In this section we compare 9 crystals with the fluorite structure. With r2SCAN in the unnamed code, we calculate their minimum direct gap, maximum zone-centre phonon frequency without LO shift and lattice parameter a, which the table lists.

| crystal | minimum direct gap (eV) | max. phonon at Γ, no LO shift (cm⁻¹) | a (Å) |
|---|---|---|---|
| BaF2 | 7.52 | 242.6 | 6.194 |
| HgF2 | 1.50 | 245.1 | 5.547 |
| SrF2 | 7.70 | 290.1 | 5.790 |
| CaF2 | 8.29 | 330.1 | 5.439 |
| MgF2 | 8.03 | 408.3 | 4.923 |
| CeO2 | 2.30 | 435.8 | 5.437 |
| ThO2 | 4.99 | 450.6 | 5.602 |
| ZrO2 | 4.29 | 573.9 | 5.089 |
| HfO2 | 4.30 | 593.0 | 5.058 |

HfO2 has the highest maximum zone-centre phonon frequency without LO shift in the table (593.0 cm⁻¹), and BaF2 has the lowest maximum zone-centre phonon frequency without LO shift (242.6 cm⁻¹). The lattice parameter a and the maximum zone-centre phonon frequency without LO shift mostly move in opposite directions: a larger lattice parameter a usually comes with a lower maximum zone-centre phonon frequency without LO shift. ThO2 does not follow this trend. Its lattice parameter a is larger than that of CaF2 (5.602 Å against 5.439 Å), but its maximum zone-centre phonon frequency without LO shift is higher (450.6 cm⁻¹ against 330.1 cm⁻¹). The same happens with ZrO2 and MgF2. ZrO2 has the larger lattice parameter a, at 5.089 Å compared with 4.923 Å for MgF2, but its maximum zone-centre phonon frequency without LO shift is higher, at 573.9 cm⁻¹ against 408.3 cm⁻¹. Taking the 4 crystals that contain oxygen as one group, we obtain a mean maximum zone-centre phonon frequency without LO shift of 513.3 cm⁻¹. The other crystals give 303.2 cm⁻¹.